The table lists 20 crystals of space group P3m1 that contain sulfur with their band gap and mean nearest-neighbour distance, calculated with PBEsol in VASP. Unlike the other columns, the mean atomic mass comes directly from the formula, not from the calculations.

```json
[
  {"crystal": "Cd8TeSe4S3", "band gap (eV)": 0.639, "mean nearest-neighbour distance (Å)": 2.581, "mean atomic mass (u)": 89.93},
  {"crystal": "InAgSO", "band gap (eV)": 0.000, "mean nearest-neighbour distance (Å)": 2.295, "mean atomic mass (u)": 67.69},
  {"crystal": "Cd6TeS5", "band gap (eV)": 0.000, "mean nearest-neighbour distance (Å)": 2.545, "mean atomic mass (u)": 80.20},
  {"crystal": "Hg4TeS3", "band gap (eV)": 0.000, "mean nearest-neighbour distance (Å)": 2.581, "mean atomic mass (u)": 128.27},
  {"crystal": "LiNiSeS", "band gap (eV)": 0.000, "mean nearest-neighbour distance (Å)": 2.384, "mean atomic mass (u)": 44.17},
  {"crystal": "MgZn5S6", "band gap (eV)": 2.151, "mean nearest-neighbour distance (Å)": 2.328, "mean atomic mass (u)": 45.30},
  {"crystal": "Zn3CdTeS3", "band gap (eV)": 0.149, "mean nearest-neighbour distance (Å)": 2.388, "mean atomic mass (u)": 66.54},
  {"crystal": "Pb3TeSeS", "band gap (eV)": 0.335, "mean nearest-neighbour distance (Å)": 3.037, "mean atomic mass (u)": 143.37},
  {"crystal": "Cd3HgSeS3", "band gap (eV)": 0.300, "mean nearest-neighbour distance (Å)": 2.546, "mean atomic mass (u)": 89.12},
  {"crystal": "ReWTeS9", "band gap (eV)": 0.000, "mean nearest-neighbour distance (Å)": 2.259, "mean atomic mass (u)": 65.52},
  {"crystal": "Cd4Pb2SeS5", "band gap (eV)": 0.922, "mean nearest-neighbour distance (Å)": 2.605, "mean atomic mass (u)": 91.94},
  {"crystal": "Hg6TeS5", "band gap (eV)": 0.000, "mean nearest-neighbour distance (Å)": 2.571, "mean atomic mass (u)": 124.29},
  {"crystal": "Mg6Te2Se3S", "band gap (eV)": 1.504, "mean nearest-neighbour distance (Å)": 2.577, "mean atomic mass (u)": 55.83},
  {"crystal": "Mn4SeS3", "band gap (eV)": 0.000, "mean nearest-neighbour distance (Å)": 2.411, "mean atomic mass (u)": 49.36},
  {"crystal": "CuBiS2", "band gap (eV)": 0.000, "mean nearest-neighbour distance (Å)": 2.381, "mean atomic mass (u)": 84.16},
  {"crystal": "GeSn2Te2S", "band gap (eV)": 0.166, "mean nearest-neighbour distance (Å)": 2.893, "mean atomic mass (u)": 99.55},
  {"crystal": "MgZn2HgS4", "band gap (eV)": 0.966, "mean nearest-neighbour distance (Å)": 2.376, "mean atomic mass (u)": 60.49},
  {"crystal": "Hg4Pb2Te3S3", "band gap (eV)": 0.000, "mean nearest-neighbour distance (Å)": 2.728, "mean atomic mass (u)": 141.31},
  {"crystal": "ZnSnSeS", "band gap (eV)": 0.660, "mean nearest-neighbour distance (Å)": 2.485, "mean atomic mass (u)": 73.78},
  {"crystal": "BePbSeS", "band gap (eV)": 0.379, "mean nearest-neighbour distance (Å)": 2.322, "mean atomic mass (u)": 81.81}
]
```

The mean nearest-neighbour distance ranges from 2.259 Å for ReWTeS9 to 3.037 Å for Pb3TeSeS. Comparing any two crystals, the one with the higher mean atomic mass usually has the larger mean nearest-neighbour distance too. CuBiS2 and Mg6Te2Se3S go against this tendency: CuBiS2 has the higher mean atomic mass (84.16 u against 55.83 u), yet its mean nearest-neighbour distance, 2.381 Å, is smaller than that of Mg6Te2Se3S, 2.577 Å.